**Calculated band gap and density of crystals that contain oxygen**

Each row gives band gap and density for one of 10 crystals that contain oxygen. The values come from HSE06 calculations in VASP.

<table>
<tr><th>crystal</th><th>structure</th><th>band gap (eV)</th><th>density (g/cm³)</th></tr>
<tr><td>YVO4</td><td>I4_1/amd</td><td>4.56</td><td>4.3</td></tr>
<tr><td>Sc4Cu3AgO8</td><td>R-3m</td><td>3.59</td><td>4.8</td></tr>
<tr><td>NbAlO4</td><td>P2_12_12</td><td>3.87</td><td>5.0</td></tr>
<tr><td>LaSO</td><td>Cmce</td><td>2.55</td><td>5.3</td></tr>
<tr><td>Ag2MoO4</td><td>spinel</td><td>3.65</td><td>6.0</td></tr>
<tr><td>ZrSnO4</td><td>P-42_1m</td><td>4.53</td><td>6.1</td></tr>
<tr><td>ZrSnO4</td><td>Pmmm</td><td>3.73</td><td>6.1</td></tr>
<tr><td>BaZrO3</td><td>cubic perovskite</td><td>4.73</td><td>6.2</td></tr>
<tr><td>CoSnO3</td><td>R-3</td><td>2.76</td><td>6.6</td></tr>
<tr><td>Ta3NbO10</td><td>Cm</td><td>3.36</td><td>6.9</td></tr>
</table>

The band gap does not follow the density in any clear way in these data.